### Surface energy, work function and mean nearest-neighbour distance of films with (010) faces

All values in the table are calculated. They cover the surface energy, work function and mean nearest-neighbour distance of 9 films with (010) faces and come from r2SCAN runs in the unnamed code.

| crystal | crystal structure | film | surface energy (J/m²) | work function (eV) | mean nearest-neighbour distance (Å) |
|---|---|---|---|---|---|
| AuSn4(010) | Ccce | 11.7 Å | 0.417 | 4.106 | 2.8517 |
| LaAs2(010) | P2_1/c | 6.8 Å | 0.681 | 4.247 | 2.6673 |
| NiSb2(010) | Pnnm | 6.3 Å | 0.924 | 4.438 | 2.4960 |
| Ni2SiGe(010) | Pmc2_1 | 5.7 Å | 2.134 | 4.446 | 2.2551 |
| TiNb2N3(010) | Cmcm | 15.3 Å | 2.224 | 3.709 | 2.1501 |
| TiAl5Ru6(010) | Cmmm | 6.3 Å | 2.407 | 4.702 | 2.5650 |
| ZrHfN2(010) | C2/m | 6.4 Å | 2.559 | 3.924 | 2.1328 |
| Nb4CN(010) | P2_1/m | 4.7 Å | 2.908 | 3.513 | 2.0726 |
| TaV2MoC4(010) | C2/m | 7.5 Å | 3.144 | 4.306 | 2.0519 |

- Crystals with a larger mean nearest-neighbour distance tend to have a lower surface energy.
- One exception is TiAl5Ru6(010), whose mean nearest-neighbour distance of 2.5650 Å is larger than the 2.2551 Å of Ni2SiGe(010), whilst its surface energy, 2.407 J/m², is higher than 2.134 J/m².
- AuSn4(010) has the largest mean nearest-neighbour distance in the table (2.8517 Å), and TaV2MoC4(010) the smallest mean nearest-neighbour distance (2.0519 Å).